For 21 crystals that contain zirconium, the formation energy, density and volume per atom were calculated with MACE-MPA-0, using MACE 0.3.16. The results are collected in the following table. Unlike the other columns, the mean atomic mass was not calculated but taken from the chemical formula.

| crystal | structure | formation energy (eV/atom) | mean atomic mass (u) | density (g/cm³) | volume per atom (Å³) |
|---|---|---|---|---|---|
| ZrHfNbN3 | P3m1 | -1.5332 | 67 | 9.62 | 11.64 |
| ZrHf3O8 | Amm2 | -3.6367 | 63 | 9.16 | 11.40 |
| ZrHf2Ti3N6 | Cm | -1.7587 | 56 | 8.59 | 10.89 |
| ZrNbPb2O6 | P4/mmm | -2.3083 | 69 | 8.02 | 14.38 |
| Zr2SnPb3O9 | Cm | -2.2475 | 71 | 7.87 | 15.00 |
| Zr2TiPb3O9 | Cmmm | -2.5159 | 66 | 7.74 | 14.25 |
| ZrCu | CsCl type | -0.1090 | 77 | 7.34 | 17.50 |
| Zr4NbN5 | I4/mmm | -1.5915 | 53 | 7.30 | 12.01 |
| ZrHf2TiO8 | P-1 | -3.4973 | 52 | 6.99 | 12.35 |
| BaSrZrHfO6 | I-4 | -3.4547 | 59 | 6.69 | 14.66 |
| ZrNbSi2Ge2 | C2 | -0.4562 | 64 | 6.53 | 16.34 |
| Zr2HfSe6 | I4/mmm | -1.0254 | 93 | 6.50 | 23.68 |
| ZrPtSn2Se8 | C2/m | -0.5623 | 96 | 5.89 | 27.14 |
| Zr2Al | P6_3/mmc | -0.3586 | 70 | 5.68 | 20.41 |
| BaZrAl2O6 | Imm2 | -3.0413 | 38 | 5.55 | 11.33 |
| ZrGe2SnO6 | P4/mmm | -1.6261 | 45 | 5.43 | 13.79 |
| ZrGe5Sn4 | R3m | 0.1350 | 93 | 5.27 | 29.30 |
| BaCaZr2O6 | Imm2 | -3.3599 | 46 | 5.22 | 14.49 |
| BaZrSi2 | Amm2 | -0.3792 | 71 | 4.51 | 26.21 |
| KCaZrNbO6 | F-43m | -2.9339 | 36 | 4.30 | 13.87 |
| BaZrAl4Si3Ge | Pm | -0.2094 | 49 | 3.87 | 21.18 |

In most cases, a crystal with a higher formation energy than another also had a larger volume per atom. One exception was ZrHfNbN3: its formation energy was higher than that of BaSrZrHfO6 (-1.5332 eV/atom against -3.4547 eV/atom), yet its volume per atom, 11.64 Å³, was smaller than the 14.66 Å³ of BaSrZrHfO6. For the 3 crystals that contain nitrogen, the mean volume per atom was 11.51 Å³. For the rest of the table it was 17.63 Å³. Calculations of this kind did not show whether all of these crystals could be made, and some of them existed only on paper.